## Crystals that contain hafnium: volume per atom, maximum atomic spin moment and density

The table lists the volume per atom, maximum atomic spin moment and density of 7 crystals that contain hafnium. All values were calculated with PBE in VASP 6.6.1. Calculations of this kind do not show whether a crystal can be made, and some of the crystals here exist only on paper.

| crystal | volume per atom (Å³) | max. spin moment of an atom (μB) | density (g/cm³) |
|---|---|---|---|
| SrEuHfSnO6 (F-43m) | 13.986 | 6.68 | 7.5 |
| HfTiCrN3 (P3m1) | 10.044 | 2.17 | 8.8 |
| HfMnNi2O6 (R3) | 10.268 | 1.30 | 7.2 |
| HfTaFe4 (P6_3mc) | 13.540 | 1.61 | 11.9 |
| Hf3V2N5 (R-3m) | 10.593 | 0.68 | 11.1 |
| Zr2HfVO8 (Pmm2) | 10.974 | 1.06 | 6.8 |
| HfCoSi (half-Heusler) | 16.116 | 0.46 | 9.1 |

- No clear connection between the volume per atom and the density appeared in these data.
- Density was obtained as the mean atomic mass divided by the volume per atom. With the mass in u and the volume in Å³, the quotient was multiplied by 1.6605 to give g/cm³.
- The density was highest for HfTaFe4 and lowest for Zr2HfVO8, with values of 11.9 g/cm³ and 6.8 g/cm³.